## Surface energy, electron affinity and band gap of films with (110) faces

The surface energy, electron affinity and band gap shown below were computed for 9 films with (110) faces using r2SCAN in VASP 6.6.1.

```
crystal       crystal structure    film  surface energy (J/m²)  electron affinity (eV)  band gap (eV)
HgSe(110)           zinc blende   4.3 Å                    0.1                     4.2          1.373
InCuSe2(110)              I-42d   8.2 Å                    0.4                     4.3          0.901
MgSe(110)           zinc blende   4.2 Å                    0.5                     3.0          3.710
NaH(110)              rock salt   8.5 Å                    0.5                     1.0          3.236
ZrGeTe4(110)             Cmc2_1  11.6 Å                    0.6                     4.2          0.618
MgZnO2(110)              P4/mmm  12.7 Å                    0.9                     2.7          1.926
LuVO4(110)             I4_1/amd  10.0 Å                    1.0                     4.9          3.060
HfNiGe(110)        half-Heusler  12.3 Å                    2.4                     4.0          0.151
NbN(110)                 I4_1md   5.1 Å                    3.0                     2.7          0.261
```

Knowing the surface energy of a crystal in this set says little about its electron affinity. In terms of electron affinity, the table spans from NaH(110), at 1.0 eV, up to LuVO4(110), at 4.9 eV.